For 11 crystals of four elements, the following table gives the bulk modulus, minimum optical phonon frequency and mean nearest-neighbour distance. All values were calculated with r2SCAN, using GPAW 26.7.0.

| crystal | structure | bulk modulus (GPa) | min. optical phonon at Γ (cm⁻¹) | mean nearest-neighbour distance (Å) |
|---|---|---|---|---|
| KNaHI | P4mm | 13 | 43.6 | 2.644 |
| NbAu3Te3Se | R3m | 32 | 34.7 | 2.619 |
| AlCd2AuTe4 | I-42m | 47 | 23.5 | 2.701 |
| ZnCdTeSe | Pmm2 | 51 | 49.1 | 2.577 |
| SrScGeH | P-6m2 | 54 | 94.6 | 2.472 |
| AlGa2SbAs2 | P3m1 | 67 | 50.7 | 2.490 |
| AlGaInAs3 | P3m1 | 68 | 49.3 | 2.482 |
| AlGaSbP | Pmm2 | 69 | 84.1 | 2.471 |
| AlGa2SbP2 | P3m1 | 75 | 57.3 | 2.415 |
| AlGaInP3 | P3m1 | 82 | 63.2 | 2.393 |
| LiCdPtSn | F-43m | 96 | 106.8 | 2.836 |

No crystal in the table exceeds LiCdPtSn in bulk modulus, which reaches 96 GPa there, and none falls below KNaHI, at 13 GPa. On the whole, the minimum optical phonon frequency is higher where the bulk modulus is higher, though the tendency is not without exceptions. The tendency has exceptions. One is AlGa2SbP2, which has a higher bulk modulus than SrScGeH (75 GPa against 54 GPa) but a minimum optical phonon frequency of 57.3 cm⁻¹, lower than the 94.6 cm⁻¹ of SrScGeH. The comparison of AlCd2AuTe4 with KNaHI provides a further case. For AlCd2AuTe4 the bulk modulus is 47 GPa, which is higher than the 13 GPa found for KNaHI, and yet the minimum optical phonon frequency of AlCd2AuTe4, at 23.5 cm⁻¹, is lower than that of KNaHI, at 43.6 cm⁻¹. A similar bulk modulus does not mean a similar minimum optical phonon frequency. For AlGaInAs3 the values are 68 GPa and 49.3 cm⁻¹, for AlGaSbP they are 69 GPa and 84.1 cm⁻¹.